### Overview of the calculated effective electron mass and minimum direct gap of crystals of three elements

The table reports effective electron mass and minimum direct gap for 17 crystals of three elements. These values were not measured but calculated, with rSCAN in VASP. Prior to these calculations, the structures were relaxed with r2SCAN. It should be kept in mind that the mean atomic mass follows from the formula and is not a calculated result.

| crystal | structure | mean atomic mass (u) | electron mass (mₑ) | minimum direct gap (eV) |
|---|---|---|---|---|
| ScIn5N6 | R3 | 59 | 0.1 | 0.9 |
| Al3Ga2Sb5 | Imm2 | 83 | 0.2 | 1.2 |
| TlCu7O4 | C2/m | 59 | 0.2 | 0.8 |
| Mg5Se2S3 | Cm | 38 | 0.2 | 3.5 |
| KNaBr2 | P-3m1 | 55 | 0.4 | 4.8 |
| Sc5InN6 | Cm | 35 | 0.6 | 2.3 |
| Si3GeO8 | P-4m2 | 24 | 0.6 | 5.6 |
| Ta2Nb4S15 | Cm | 58 | 0.6 | 0.7 |
| HfSi3O8 | P-4m2 | 33 | 0.7 | 5.3 |
| Tl3BiCl6 | Fm-3m | 103 | 0.7 | 2.2 |
| Li3TaO4 | Pmn2_1 | 33 | 0.7 | 6.2 |
| TaNbO5 | Pmm2 | 51 | 0.7 | 2.9 |
| Hf2N2O | C2/c | 80 | 0.8 | 2.6 |
| MgSc2O4 | I4/mmm | 25 | 0.8 | 3.5 |
| Zr3HfO8 | Amm2 | 48 | 0.9 | 4.7 |
| Li7NbAs4 | C2/c | 37 | 0.9 | 1.7 |
| TaNbS5 | Pmm2 | 62 | 1.0 | 1.2 |

The minimum direct gap is largest for Li3TaO4 (6.2 eV) and smallest for Ta2Nb4S15 (0.7 eV). In most cases, the minimum direct gap is smaller where the mean atomic mass is higher. One deviation is seen for Tl3BiCl6 compared with Ta2Nb4S15: the mean atomic mass is higher for Tl3BiCl6 (103 u) than for Ta2Nb4S15 (58 u), whereas the minimum direct gap of Tl3BiCl6 (2.2 eV) is larger than that of Ta2Nb4S15 (0.7 eV). A mean minimum direct gap of 4.0 eV is obtained for the 8 crystals that contain oxygen, and one of 2.1 eV for the rest.